Below are calculated values of the density of states near the Fermi level and surface energy for 10 films that contain zirconium. The method is PBEsol, and the program is GPAW.

```json
[
  {"crystal": "ZrTiSi2(010)", "crystal structure": "Pmc2_1", "film": "5.1 Å", "DOS within 0.2 eV of the Fermi level (states/eV per atom)": 1.18, "surface energy (J/m²)": 2.50},
  {"crystal": "Zr2HfAl3Ni3(010)", "crystal structure": "Amm2", "film": "5.9 Å", "DOS within 0.2 eV of the Fermi level (states/eV per atom)": 1.01, "surface energy (J/m²)": 2.37},
  {"crystal": "ZrTe(010)", "crystal structure": "Pnma", "film": "5.6 Å", "DOS within 0.2 eV of the Fermi level (states/eV per atom)": 0.94, "surface energy (J/m²)": 1.13},
  {"crystal": "ZrNi(010)", "crystal structure": "Cmcm", "film": "19.7 Å", "DOS within 0.2 eV of the Fermi level (states/eV per atom)": 0.84, "surface energy (J/m²)": 1.77},
  {"crystal": "BaZrPI(11-20)", "crystal structure": "R3m", "film": "8.1 Å", "DOS within 0.2 eV of the Fermi level (states/eV per atom)": 0.68, "surface energy (J/m²)": 0.58},
  {"crystal": "ZrV2N3(10-10)", "crystal structure": "P-3m1", "film": "10.4 Å", "DOS within 0.2 eV of the Fermi level (states/eV per atom)": 0.61, "surface energy (J/m²)": 2.17},
  {"crystal": "ZrAu2(110)", "crystal structure": "I4/mmm", "film": "7.5 Å", "DOS within 0.2 eV of the Fermi level (states/eV per atom)": 0.58, "surface energy (J/m²)": 1.33},
  {"crystal": "ZrCoH3(010)", "crystal structure": "Cmcm", "film": "10.3 Å", "DOS within 0.2 eV of the Fermi level (states/eV per atom)": 0.53, "surface energy (J/m²)": 2.60},
  {"crystal": "ZrGe(100)", "crystal structure": "NiAs type", "film": "7.5 Å", "DOS within 0.2 eV of the Fermi level (states/eV per atom)": 0.46, "surface energy (J/m²)": 1.61},
  {"crystal": "ZrTiC2(010)", "crystal structure": "Pmmn", "film": "9.6 Å", "DOS within 0.2 eV of the Fermi level (states/eV per atom)": 0.21, "surface energy (J/m²)": 2.54}
]
```

The density of states near the Fermi level of ZrTiSi2(010) is 1.18 states/eV per atom, the highest in the table. The density of states near the Fermi level of ZrTiC2(010) is 0.21 states/eV per atom, the lowest. No clear link between the density of states near the Fermi level and the surface energy can be seen here.